# Computed maximum zone-centre phonon frequency without LO shift and bulk modulus of crystals of space group P3m1 that contain sulfur

Here are 19 crystals of space group P3m1 that contain sulfur. For each one we give the maximum zone-centre phonon frequency without LO shift and bulk modulus, calculated with Stillinger-Weber in LAMMPS 22 Jul 2025.

| crystal | max. phonon at Γ, no LO shift (cm⁻¹) | bulk modulus (GPa) |
|---|---|---|
| Hg4SeS3 | 345 | 63.8 |
| Zn2Cd2Te2SeS | 410 | 57.9 |
| Zn3HgS4 | 460 | 82.6 |
| ZnCd2HgS4 | 445 | 72.8 |
| Zn8Se3S5 | 463 | 84.8 |
| CdHg5Te3S3 | 329 | 51.1 |
| Hg6Te2Se3S | 326 | 49.0 |
| Cd3HgSeS3 | 368 | 60.8 |
| Zn2CdHgS4 | 449 | 82.7 |
| Zn4Hg4Te5S3 | 433 | 62.4 |
| Hg8Se3S5 | 343 | 61.6 |
| Zn4Cd4Te5S3 | 438 | 59.9 |
| Cd6TeSeS4 | 369 | 56.8 |
| Zn3Hg3Se2S4 | 446 | 74.3 |
| ZnHg3Se2S2 | 412 | 65.1 |
| Cd2Hg2TeS3 | 357 | 58.3 |
| Cd3SeS2 | 372 | 58.5 |
| ZnHg2Te2S | 391 | 51.5 |
| Cd4Te2SeS | 343 | 48.2 |

Compare the maximum zone-centre phonon frequency without LO shift with the bulk modulus. On the whole, a higher maximum zone-centre phonon frequency without LO shift comes with a higher bulk modulus. Take ZnHg2Te2S and Hg8Se3S5. The maximum zone-centre phonon frequency without LO shift of ZnHg2Te2S is higher, 391 cm⁻¹ against 343 cm⁻¹. But its bulk modulus is lower, 51.5 GPa against 61.6 GPa.